### Effective electron mass, minimum direct gap and formation energy of crystals that contain gallium

Calculated effective electron mass, minimum direct gap and formation energy for 9 crystals that contain gallium follow. Method: TPSS, program: VASP. Atomic masses were taken from the formulas. They are not calculation output.

```
crystal	structure	electron mass (mₑ)	mean atomic mass (u)	minimum direct gap (eV)	formation energy (eV/atom)
Ga4CO4	Cmc2_1	0.26	39.4	2.800	-1.41
AlGaO3	R3m	0.31	28.9	2.694	-1.95
Al2Ga3InP6	P3m1	0.18	47.0	1.082	-0.43
GaAs	zinc blende	0.03	72.3	0.431	-0.34
AlGaIn2O6	P-6m2	0.23	42.2	2.145	-2.07
GaInN2	R-3m	0.09	53.1	0.729	0.10
AlGa2As2P	I-4m2	0.09	57.9	1.381	-0.41
AlGa2SbAs2	I-4m2	0.04	73.0	0.356	-0.29
ScGa3O6	Cm	0.29	35.0	2.753	-2.33
```

As a rule, the mean atomic mass is lower in crystals whose effective electron mass is larger. An exception: AlGa2SbAs2 has a larger effective electron mass than GaAs (0.04 mₑ, 0.03 mₑ), while its mean atomic mass of 73.0 u is higher than the 72.3 u of GaAs.